**Crystals of space group R3m compared by minimum direct gap and volume per atom**

For 15 crystals of space group R3m we tabulate the minimum direct gap and volume per atom. These are computed results, obtained with revTPSS using VASP 6.6.1. Bear in mind that the mean atomic mass is a property of the formula alone and not an output of the calculations.

| crystal | minimum direct gap (eV) | mean atomic mass (u) | volume per atom (Å³) |
|---|---|---|---|
| Al2O3 | 4.1 | 20.39 | 9.2 |
| BaSrZr2O6 | 3.3 | 50.34 | 14.7 |
| AlBiO3 | 2.8 | 56.79 | 11.1 |
| Al2AsP | 2.2 | 39.96 | 21.7 |
| MgGaInO4 | 2.2 | 38.98 | 11.9 |
| AlInP2 | 1.7 | 50.94 | 23.1 |
| AlBP2 | 1.6 | 24.93 | 16.0 |
| Y3AlInN5 | 1.4 | 47.86 | 13.0 |
| Si11Ge3 | 1.0 | 37.63 | 20.7 |
| CdPb4Te4Se | 0.8 | 153.06 | 31.6 |
| GeTe | 0.7 | 100.11 | 26.8 |
| Al2SbP | 0.6 | 51.67 | 24.8 |
| GaAlSb2 | 0.6 | 85.06 | 29.1 |
| ZnHgS2 | 0.5 | 82.52 | 22.6 |
| SiGe3 | 0.4 | 61.49 | 22.3 |

There is a tendency, rather than a strict rule, for a larger volume per atom to accompany a smaller minimum direct gap. Compare CdPb4Te4Se with SiGe3. The volume per atom is 31.6 Å³ for CdPb4Te4Se and 22.3 Å³ for SiGe3, so CdPb4Te4Se has the larger volume per atom, but its minimum direct gap is larger: 0.8 eV against 0.4 eV. Compare also Al2AsP with Y3AlInN5. Of the two, Al2AsP has the larger volume per atom, 21.7 Å³ as opposed to 13.0 Å³, and yet the larger minimum direct gap, 2.2 eV as opposed to 1.4 eV.